## Crystals that contain lead: band gap, elastic constant C44 and elastic constant C13

The following table gathers 9 crystals that contain lead. For each of them, the band gap, elastic constant C44 and elastic constant C13 were obtained by calculation with LDA in CP2K 2026.2.

| crystal | structure | band gap (eV) | C44 (GPa) | C13 (GPa) |
|---|---|---|---|---|
| SnPb2SeS2 | I4/mmm | 0.00 | 19.7 | 14.6 |
| Pb6SeS5 | P-3m1 | 0.00 | 56.2 | 49.6 |
| SiGe2Pb | P3m1 | 0.00 | 32.4 | 25.7 |
| ZnPb2Te2S | P-3m1 | 0.00 | 24.8 | 46.3 |
| Pb2SeS | P3m1 | 0.85 | 13.6 | 3.7 |
| GePbC2 | P-4m2 | 1.36 | 143.2 | 98.1 |
| CdPbI4 | P3m1 | 1.73 | 6.4 | 10.4 |
| CaPbO3 | R-3 | 1.90 | 53.1 | 76.2 |
| La2SnPbO6 | R-3 | 2.07 | 32.5 | 44.1 |

The elastic constant C13 and the band gap do not appear to be related in any clear way for these crystals. Averaged over the 4 crystals that contain sulfur, the band gap comes to 0.21 eV, compared with 1.41 eV for the rest.

Band gaps calculated with LDA are usually smaller than measured ones.